For 19 crystals that contain indium I computed the maximum zone-centre phonon frequency without LO shift and minimum direct gap with PBEsol. The calculations were carried out in GPAW, and the table summarizes the results. The mean atomic mass is given for reference and comes from the chemical formula, not from any calculation.

| crystal | mean atomic mass (u) | max. phonon at Γ, no LO shift (cm⁻¹) | minimum direct gap (eV) |
|---|---|---|---|
| Sc2InN3 (I4/mmm) | 41 | 575.0 | 0.5 |
| Sr2InPO6 (Fm-3m) | 42 | 831.2 | 1.4 |
| AlInCO (P6_3mc) | 42 | 786.9 | 0.3 |
| InPS4 (I-4) | 46 | 541.9 | 2.4 |
| AlIn2N3 (Imm2) | 50 | 672.2 | 0.5 |
| In2SnF6 (Fm-3m) | 51 | 539.3 | 3.1 |
| Al2InAs2P (Cm) | 58 | 413.7 | 1.3 |
| LuScIn2N4 (P2/m) | 63 | 595.1 | 2.0 |
| InCuSn2P4 (I-4) | 67 | 345.7 | 0.2 |
| AlIn4SbP4 (I-4) | 73 | 398.1 | 0.8 |
| Al2InBiP2 (Cm) | 73 | 430.7 | 0.5 |
| Al3InSb2As2 (Amm2) | 74 | 337.8 | 0.3 |
| In4SeS3 (Pm) | 79 | 310.5 | 1.3 |
| Rb2ScInSe4 (I-42m) | 81 | 270.1 | 2.3 |
| KIn3P2Te2 (P-4m2) | 88 | 304.8 | 0.4 |
| Al2GaIn3Sb6 (P-4m2) | 100 | 315.6 | 0.3 |
| CsInSe2 (I4/mcm) | 101 | 225.1 | 1.7 |
| AlIn2Sb3 (Imm2) | 104 | 297.9 | 0.2 |
| InTlTeSe (Ima2) | 131 | 212.6 | 0.3 |

The maximum zone-centre phonon frequency without LO shift and the mean atomic mass broadly run against each other in this table. A higher maximum zone-centre phonon frequency without LO shift usually comes with a lower mean atomic mass. The trend breaks down for AlIn2N3 relative to Sc2InN3. Its maximum zone-centre phonon frequency without LO shift is higher, at 672.2 cm⁻¹ against 575.0 cm⁻¹, but its mean atomic mass is higher, at 50 u against 41 u. Averaged over the 4 crystals that contain selenium, the maximum zone-centre phonon frequency without LO shift is 254.6 cm⁻¹. For the other crystals the mean is 492.4 cm⁻¹. Of the crystals in the table, Sr2InPO6 has the highest maximum zone-centre phonon frequency without LO shift, 831.2 cm⁻¹, and InTlTeSe has the lowest, 212.6 cm⁻¹.